The band gap and effective hole mass in the following table were computed in GPAW with GLLB-SC, for 13 crystals of two elements. I should mention that the geometries were relaxed with PBE+D3(BJ) before these calculations were done. The mean atomic mass is given by the formula alone, so it is not a calculated result.

| crystal | mean atomic mass (u) | band gap (eV) | hole mass (mₑ) |
|---|---|---|---|
| AuBr (P4_2/ncm) | 138.4 | 2.590 | 0.742 |
| SbI3 (R-3) | 125.6 | 3.123 | 1.456 |
| WSe2 (P6_3/mmc) | 113.9 | 1.349 | 0.860 |
| CuI (P3m1) | 95.2 | 3.027 | 0.571 |
| PdBr2 (C2/c) | 88.7 | 1.295 | 1.690 |
| WS2 (P6_3/mmc) | 82.7 | 1.364 | 0.660 |
| GaSe (P6_3mc) | 74.3 | 1.505 | 0.269 |
| SnS2 (CdI2 type) | 60.9 | 2.297 | 0.767 |
| ZrS2 (CdI2 type) | 51.8 | 1.623 | 0.696 |
| GaS (P6_3/mmc) | 50.9 | 2.594 | 0.471 |
| As2S3 (P-1) | 49.2 | 2.652 | 1.253 |
| GeC (R-3m) | 42.3 | 2.143 | 0.848 |
| P2S3 (P-1) | 31.6 | 2.896 | 1.050 |

PdBr2 has the largest effective hole mass in the table, 1.690 mₑ, and GaSe the smallest, 0.269 mₑ. In this table, the effective hole mass and the band gap are not related in any clear way.